## Results for single layers: ionisation energy, electron affinity, minimum direct gap and effective hole mass

For 6 single layers, the table lists ionisation energy, electron affinity, minimum direct gap and effective hole mass. These are calculated values, obtained with HSE06+D3(BJ) in the unnamed code. These calculations start from structures relaxed earlier with r2SCAN+D3(BJ).

| crystal | ionisation energy (eV) | electron affinity (eV) | minimum direct gap (eV) | hole mass (mₑ) |
|---|---|---|---|---|
| ScSiSe3 | 6.78 | 4.607 | 2.24 | 0.3 |
| TiGeTe6 | 5.00 | 4.183 | 0.85 | 0.1 |
| Ge3As2P | 5.87 | 3.558 | 2.39 | 1.3 |
| Sn2O3 | 5.88 | 3.021 | 2.86 | 0.9 |
| GeBiTe3 | 5.64 | 4.013 | 2.03 | 0.6 |
| Pt2Sn3S10 | 7.02 | 4.429 | 2.59 | 0.6 |

The table suggests that the ionisation energy tends to be higher in crystals whose minimum direct gap is larger, at least as a rule. Ge3As2P has a larger minimum direct gap than ScSiSe3 (2.39 eV against 2.24 eV), but its ionisation energy, 5.87 eV, is lower than that of ScSiSe3, 6.78 eV. The minimum direct gap is largest for Sn2O3, at 2.86 eV, and smallest for TiGeTe6, at 0.85 eV.